# Computed gap between filled and empty levels, distance to the site's neighbours and maximum atomic spin moment for a set of niobium-doped crystals

For each of the 10 niobium-doped crystals below, the gap between filled and empty levels, distance to the site's neighbours and maximum atomic spin moment were calculated with r2SCAN, using the unnamed code.

| crystal | crystal structure | defect | gap between filled and empty levels (eV) | mean distance to neighbours (Å) | max. spin moment of an atom (μB) |
|---|---|---|---|---|---|
| PbTe | rock salt | Nb-doped, cell of 32 atoms | 0.21 | 3.05 | 2.380 |
| GeTe | R3m | Nb-doped, cell of 54 atoms | 0.52 | 2.95 | 2.069 |
| ZnTe | zinc blende | Nb-doped, cell of 32 atoms | 0.00 | 2.77 | 1.981 |
| ZnS | P6_3mc | Nb-doped, cell of 32 atoms | 0.00 | 2.45 | 1.657 |
| CdGeP2 | I-42d | Nb-doped, cell of 32 atoms | 0.25 | 2.41 | 0.558 |
| MnSnO3 | R-3 | Nb-doped, cell of 40 atoms | 0.00 | 2.06 | 4.172 |
| HfSiC2 | Cm | Nb-doped, −1.5% biaxial strain in the (11-20) plane, cell of 32 atoms | 0.00 | 2.05 | 0.095 |
| GeO2 | rutile | Nb-doped, cell of 24 atoms | 0.14 | 2.01 | 0.531 |
| ZrO2 | P4_2/nmc | Nb-doped, cell of 24 atoms | 0.30 | 2.00 | 0.465 |
| K3NaSe2O8 | P-3m1 | Nb-doped, cell of 42 atoms | 0.00 | 1.85 | 0.475 |

Where the distance to the site's neighbours is larger, the maximum atomic spin moment is usually larger too, although the relation is not strict. Nb-doped ZnTe does not follow this pattern: its distance to the site's neighbours is larger than that of Nb-doped MnSnO3 (2.77 Å against 2.06 Å), yet its maximum atomic spin moment is smaller (1.981 μB against 4.172 μB). Although the distance to the site's neighbours is nearly equal for Nb-doped MnSnO3 and Nb-doped HfSiC2 (2.06 Å against 2.05 Å), their maximum atomic spin moment differs markedly: 4.172 μB against 0.095 μB. The maximum atomic spin moment ranges from 0.095 μB for Nb-doped HfSiC2 to 4.172 μB for Nb-doped MnSnO3.